Results for films that contain selenium: ionisation energy, band gap and electron affinity

Listed are 7 films that contain selenium with their ionisation energy, band gap and electron affinity, each calculated with optB88-vdW in CP2K. Before these calculations, the structures were relaxed with PBE.

| crystal | crystal structure | film | ionisation energy (eV) | band gap (eV) | electron affinity (eV) |
|---|---|---|---|---|---|
| Pb6SeS5(010) | C2/m | 19.2 Å | 4.4 | 0.236 | 4.2 |
| Ge2SnTeSe2(11-20) | P3m1 | 4.2 Å | 5.1 | 1.028 | 4.1 |
| ZnAg2SiSe4(100) | I-4 | 9.0 Å | 5.7 | 1.266 | 4.4 |
| Pb2SeS(11-20) | R-3m | 8.6 Å | 4.8 | 1.269 | 3.5 |
| InCuSeS(010) | Cc | 4.1 Å | 5.5 | 1.294 | 4.2 |
| Cd4PbSe5(100) | Imm2 | 4.4 Å | 5.8 | 2.043 | 3.7 |
| Cd2TeSe(11-20) | P3m1 | 4.5 Å | 5.9 | 2.155 | 3.7 |

Where the ionisation energy is higher, the band gap is mostly larger too. The tendency does not hold for Ge2SnTeSe2(11-20) and Pb2SeS(11-20): the ionisation energy of Ge2SnTeSe2(11-20) is higher (5.1 eV against 4.8 eV), but its band gap, 1.028 eV, is smaller than that of Pb2SeS(11-20), 1.269 eV. Of the crystals listed, Cd2TeSe(11-20) has the highest ionisation energy, at 5.9 eV, and Pb6SeS5(010) the lowest ionisation energy, at 4.4 eV.